I ran PET-OMAD-S calculations in UPET for 7 crystals of space group P2 that contain sulfur. The table gives their density and lattice parameter a. The mean atomic mass was not calculated. It is read off from the formula of each crystal.

| crystal | mean atomic mass (u) | density (g/cm³) | a (Å) |
|---|---|---|---|
| ZnPb5SeS5 | 111.7 | 7.19 | 4.299 |
| ZnHg5SeS5 | 109.0 | 7.33 | 5.818 |
| Zn2Cd2TeSe2S | 84.1 | 5.45 | 5.869 |
| ZnHgS2 | 82.5 | 6.96 | 6.808 |
| ZnCd5SeS5 | 72.2 | 4.95 | 5.786 |
| Ca2Ag3AuSi2S8 | 57.1 | 4.59 | 6.690 |
| Mg5ZnSeS5 | 35.5 | 2.62 | 5.651 |

Mean atomic mass and lattice parameter a don't seem to be related here in any clear way. The lattice parameter a ranges from 4.299 Å for ZnPb5SeS5 to 6.808 Å for ZnHgS2.